Entries: 9 crystals of space group P-4m2 that contain arsenic. For each, minimum direct gap, lattice parameter a and effective hole mass as calculated with LDA (GPAW). Caveat: some of these crystals exist only on paper, and calculations of this kind do not show which of them can be made.

| crystal | minimum direct gap (eV) | a (Å) | hole mass (mₑ) |
|---|---|---|---|
| Al3CuAs2Te2 | 0.8 | 4.08 | 0.262 |
| GaAl3As4 | 1.3 | 3.99 | 0.198 |
| AlGa2InAs4 | 0.4 | 4.05 | 0.080 |
| Al2SbAs | 0.7 | 4.15 | 0.192 |
| Al3CuAs2Se2 | 1.0 | 3.94 | 0.335 |
| Na2MgZnAs2 | 0.6 | 4.16 | 0.162 |
| Ga2AsP | 1.1 | 3.92 | 0.141 |
| Al2AsP | 1.3 | 3.92 | 0.291 |
| Al3CuAs2S2 | 1.2 | 3.85 | 0.418 |

Crystals with a larger lattice parameter a mostly have a smaller minimum direct gap. Counterexample: lattice parameter a of GaAl3As4 is larger than that of Ga2AsP (3.99 Å, 3.92 Å), yet the minimum direct gap of GaAl3As4 is larger (1.3 eV, 1.1 eV). The largest lattice parameter a belongs to Na2MgZnAs2 (4.16 Å) and the smallest to Al3CuAs2S2 (3.85 Å). Al3CuAs2S2 3.85 Å, Al3CuAs2Se2 3.94 Å, Al3CuAs2Te2 4.08 Å. Lattice parameter a increases with each step down the group.